For 8 crystals of space group P4/mmm that contain oxygen, we calculated the band gaps with LDA (VWN) in FLEUR, and the results are listed in the table. Keep in mind that the structures were not relaxed with the same method: the relaxation was done with r2SCAN. Unlike the other columns, the mean atomic mass needs no calculation, since the formula alone fixes it. A known tendency of LDA (VWN) is that its band gaps are usually smaller than measured ones.

```
crystal    band gap (eV)  mean atomic mass (u)
LaYSc2O6             2.5                    41
VO2F                 0.0                    25
BaHfAl2O6            2.0                    47
Ba2HfTiO6            1.8                    60
SrHfAl2O6            2.1                    42
BaZrAl2O6            1.7                    38
MgCdO2               0.3                    42
CaHfAl2O6            2.1                    37
```

Sorting the table by band gap does not put the mean atomic mass in any recognisable order. The band gap runs from 0.0 eV for VO2F up to 2.5 eV for LaYSc2O6. Averaged over the 4 crystals that contain hafnium, the band gap is 2.0 eV, compared with 1.1 eV for the remaining ones.